This exercise uses calculated data for 15 tin-doped crystals. The table gives substitution energy, change in volume per atom and distance to the site's neighbours, obtained with PET-OMAD-S in UPET 0.3.1.

| crystal | crystal structure | defect | substitution energy (eV) | change in volume (%) | mean distance to neighbours (Å) |
|---|---|---|---|---|---|
| BiSb3 | R3m | Sn-doped, cell of 28 atoms | -0.1 | -0.204 | 3.10 |
| Ga3Sb2As | P3m1 | Sn-doped, +3% biaxial strain in the (0001) plane, cell of 24 atoms | 0.7 | 0.111 | 2.60 |
| Ga2In3 | I4/mmm | Sn-doped, cell of 25 atoms | 0.0 | 0.191 | 3.31 |
| AlSb | zinc blende | Sn-doped, cell of 32 atoms | 1.0 | 0.340 | 2.63 |
| ZrSi2 | Cmcm | Sn-doped, +1.2% biaxial strain in the (001) plane, cell of 30 atoms | 0.5 | 0.909 | 2.82 |
| Pt | fcc | Sn-doped, cell of 27 atoms | -1.4 | 0.959 | 2.78 |
| Zn2Al5 | C2/m | Sn-doped, +1.5% biaxial strain in the (001) plane, cell of 35 atoms | 0.3 | 1.179 | 2.96 |
| Ti2GaN | P6_3/mmc | Sn-doped, cell of 32 atoms | 0.2 | 1.226 | 2.90 |
| AlGa2In3As6 | P3m1 | Sn-doped, cell of 36 atoms | 1.5 | 1.522 | 2.65 |
| Al5GaSb6 | Pm | Sn-doped, cell of 24 atoms | 0.4 | 1.544 | 2.81 |
| NbMoN2 | P-6m2 | Sn-doped, cell of 36 atoms | 2.7 | 1.901 | 2.31 |
| Ti2AlN | P6_3/mmc | Sn-doped, cell of 32 atoms | 4.0 | 1.924 | 2.48 |
| Al4CuPt | I422 | Sn-doped, cell of 24 atoms | 0.5 | 2.001 | 3.06 |
| Hf2Ti6CN7 | I4/mmm | Sn-doped, cell of 32 atoms | 6.2 | 2.199 | 2.20 |
| TiS | NiAs type | Sn-doped, cell of 36 atoms | 4.5 | 3.317 | 2.61 |

- Look at the column for the change in volume per atom. Its largest entry, 3.317 %, is that of Sn-doped TiS. Its smallest entry, -0.204 %, is that of Sn-doped BiSb3.
- There is a general trend between the substitution energy and the change in volume per atom. It is not strict, but a higher substitution energy mostly means a larger change in volume per atom.
- An example against the trend is Sn-doped Ga3Sb2As compared with Sn-doped Ti2GaN. With 0.7 eV against 0.2 eV, Sn-doped Ga3Sb2As has the higher substitution energy. Its change in volume per atom, however, is smaller: 0.111 % against 1.226 %.
- The mean change in volume per atom depends on the group. It is 2.167 % for the 4 crystals that contain titanium. It is 0.950 % for those that do not.

All defects here carry no charge. The energies refer to exchange of atoms with the pure elements.